Crystals of space group Pbam that contain boron: calculated lattice parameter c and formation energy

The lattice parameter c and formation energy in this table belong to 17 crystals of space group Pbam that contain boron and result from calculations with PBE+U in VASP.

| crystal | c (Å) | formation energy (eV/atom) |
|---|---|---|
| Gd2PtB10 | 4.189 | −0.511 |
| GdCrB4 | 3.478 | −0.609 |
| GdVB4 | 3.482 | −0.652 |
| Eu2CoB10 | 4.213 | −0.392 |
| EuB2C | 4.154 | −0.208 |
| GdTiB3C | 3.684 | −0.496 |
| Eu4BC4 | 4.103 | 0.177 |
| GdWB4 | 3.652 | −0.549 |
| GdOsB4 | 3.593 | −0.529 |
| GdFeB4 | 3.411 | −0.550 |
| Gd2Dy2B5 | 3.856 | −0.164 |
| Gd2Ho2B2C3 | 3.647 | −0.264 |
| Gd2NiB10 | 4.162 | −0.508 |
| GdCoB4 | 3.417 | −0.529 |
| GdReB4 | 3.639 | −0.539 |
| Gd4B2C3 | 3.882 | −0.162 |
| GdRuB4 | 3.579 | −0.581 |

Eu4BC4 has the highest formation energy in the table, 0.177 eV/atom, and GdVB4 has the lowest, −0.652 eV/atom. As the lattice parameter c rises, the formation energy tends to rise too.

The tendency breaks for Gd2PtB10 and Gd2Dy2B5. With 4.189 Å against 3.856 Å, the lattice parameter c of Gd2PtB10 is larger, yet its formation energy (−0.511 eV/atom) is lower than that of Gd2Dy2B5 (−0.164 eV/atom). Eu2CoB10 likewise departs from the pattern when you set it beside Eu4BC4. Its lattice parameter c is larger (4.213 Å versus 4.103 Å), but its formation energy is lower, with −0.392 eV/atom against 0.177 eV/atom. The mean formation energy is −0.475 eV/atom for the 14 crystals that contain gadolinium and −0.141 eV/atom for the rest.